In this section we turn to 6 point defects in crystals that contain nitrogen, whose defect formation energy and density of states near the Fermi level were calculated with PBEsol using VASP and are set out in the table below.

```
crystal    crystal structure                                     defect  defect formation energy (eV)  DOS within 0.4 eV of the Fermi level (states/eV per atom)
TaMoN2                 P-6m2               Mo vacancy, cell of 35 atoms                        −0.622                                                        0.2
AlInSbN                 P3m1                N vacancy, cell of 35 atoms                         0.240                                                        0.2
HfTaNb2N4               P3m1        Ta-on-Hf antisite, cell of 32 atoms                         1.358                                                        0.3
TaNbN2                 P-3m1               Ta vacancy, cell of 31 atoms                         1.767                                                        0.2
Zr2HfTiN4               Pmm2  N vacancy (site 1 of 4), cell of 31 atoms                         3.365                                                        0.4
Ti2N                P4_2/mnm               Ti vacancy, cell of 23 atoms                         4.078                                                        0.6
```

Among these crystals the defect formation energy is highest for the Ti vacancy in Ti2N, at 4.078 eV, and lowest for the Mo vacancy in TaMoN2, at −0.622 eV. Comparing the density of states near the Fermi level with the defect formation energy, one finds that the two mostly rise together, a higher density of states near the Fermi level going with a higher defect formation energy in most of the table. Compare the Ta-on-Hf antisite in HfTaNb2N4 and the Ta vacancy in TaNbN2. Although the density of states near the Fermi level of the Ta-on-Hf antisite in HfTaNb2N4 is higher (0.3 states/eV per atom against 0.2 states/eV per atom), its defect formation energy (1.358 eV) is lower than the 1.767 eV of the Ta vacancy in TaNbN2. A mean defect formation energy of 0.834 eV is found for the 3 crystals that contain tantalum, and of 2.561 eV for the rest.

Only neutral defects are treated, and each energy is for atoms exchanged with the pure elements.